This report covers 19 crystals with the rock-salt structure. Their volume per atom and density were obtained from r2SCAN calculations carried out with the unnamed plane-wave code. We list the mean atomic mass as well, but it is fixed by the formula and not computed in these runs.

```
crystal	mean atomic mass (u)	volume per atom (Å³)	density (g/cm³)
SiC	20.05	8.2	4.1
FeO	35.92	9.7	6.1
ZnO	40.69	9.7	7.0
ZrN	52.62	12.1	7.2
EuO	83.98	16.1	8.7
SnO	67.35	16.4	6.8
NbCu	78.23	16.5	7.9
RuSb	111.41	19.2	9.6
YB	49.86	19.3	4.3
InPd	110.62	20.1	9.2
CdS	72.23	20.3	5.9
LiBr	43.42	20.6	3.5
CdSe	95.69	23.0	6.9
CaS	36.07	23.1	2.6
EuS	92.01	25.3	6.0
SnSe	98.84	27.3	6.0
CdBr	96.16	29.0	5.5
SnTe	123.16	32.3	6.3
TlCl	119.91	33.4	6.0
```

In the volume per atom column the two ends are TlCl and SiC: TlCl has the largest volume per atom with 33.4 Å³, and SiC the smallest volume per atom with 8.2 Å³. Crystals with a larger volume per atom tend to have a higher mean atomic mass as well, though this is not a strict rule. Compare CaS with EuO. Although CaS has a larger volume per atom (23.1 Å³ versus 16.1 Å³), its mean atomic mass is lower (36.07 u versus 83.98 u). Of the crystals in the table, 4 contain oxygen. Their mean volume per atom is 13.0 Å³, while the others have a mean of 22.0 Å³.